The table lists the lattice parameter a and effective electron mass of 11 crystals of space group I-42m, calculated with LDA in VASP. The values of mean atomic mass were taken from the formulas and were not part of the computed results.

\begin{tabular}{lrrr}
\hline
crystal & a (Å) & mean atomic mass (u) & electron mass (mₑ) \\
\hline
AlGa6InAs8 & 5.665 & 72 & 0.033 \\
ZnCu2SiSe4 & 5.452 & 67 & 0.073 \\
Al2Ga2P3N & 5.168 & 38 & 0.205 \\
Li3PSe4 & 5.862 & 46 & 0.921 \\
Zn2AlAgS4 & 5.418 & 49 & 0.186 \\
Mg2GaAgTe4 & 6.294 & 92 & 0.119 \\
NaNbAg2S4 & 5.962 & 57 & 0.447 \\
NaAg2AsS4 & 6.029 & 55 & 0.181 \\
ZnCu2SiS4 & 5.157 & 44 & 0.210 \\
ScAl2BiO6 & 5.141 & 40 & 0.302 \\
YScAl2O6 & 5.091 & 28 & 1.006 \\
\hline
\end{tabular}

Of the crystals in the table, YScAl2O6 had the largest effective electron mass (1.006 mₑ) and AlGa6InAs8 the smallest effective electron mass (0.033 mₑ). In most cases, a larger effective electron mass was accompanied by a lower mean atomic mass. An exception was Li3PSe4, whose effective electron mass of 0.921 mₑ exceeded the 0.205 mₑ of Al2Ga2P3N, while its mean atomic mass of 46 u was higher than the 38 u of Al2Ga2P3N. The mean effective electron mass was 0.119 mₑ among the 3 crystals that contain gallium and 0.416 mₑ among those that did not.